The table below lists the change in volume per atom and distance to the site's neighbours of 8 point defects in crystals that contain sodium, all calculated with PET-OMat-S in UPET.

| crystal | crystal structure | defect | change in volume (%) | mean distance to neighbours (Å) |
|---|---|---|---|---|
| NaCrSe2 | R-3m | Te-doped, cell of 28 atoms | 1.81 | 2.7134 |
| NaTa2AgS6 | C2/m | W-doped, cell of 30 atoms | -0.74 | 2.5411 |
| NaScO2 | R-3m | 14.3% Hf, +4.5% biaxial strain in the (0001) plane | 0.82 | 2.1388 |
| NaRhO2 | R-3m | 25% Mg, −3% biaxial strain in the (0001) plane | -2.23 | 2.1513 |
| Na2ScPCO7 | P2_1/m | Ge-doped, cell of 48 atoms | 1.37 | 1.7651 |
| Na5In3O4 | Pmm2 | 16.7% Pb | 3.50 | 2.4681 |
| NaBeSb | P6_3/mmc | Al-doped, −1.6% biaxial strain in the (0001) plane, cell of 24 atoms | 1.24 | 2.5002 |
| Na2ZnGeO4 | C2/m | Ga-doped, cell of 32 atoms | 0.88 | 2.0555 |

The largest distance to the site's neighbours in the table belongs to Te-doped NaCrSe2 (2.7134 Å). The smallest distance to the site's neighbours belongs to Ge-doped Na2ScPCO7 (1.7651 Å). For these crystals, distance to the site's neighbours and change in volume per atom do not follow each other in any clear way.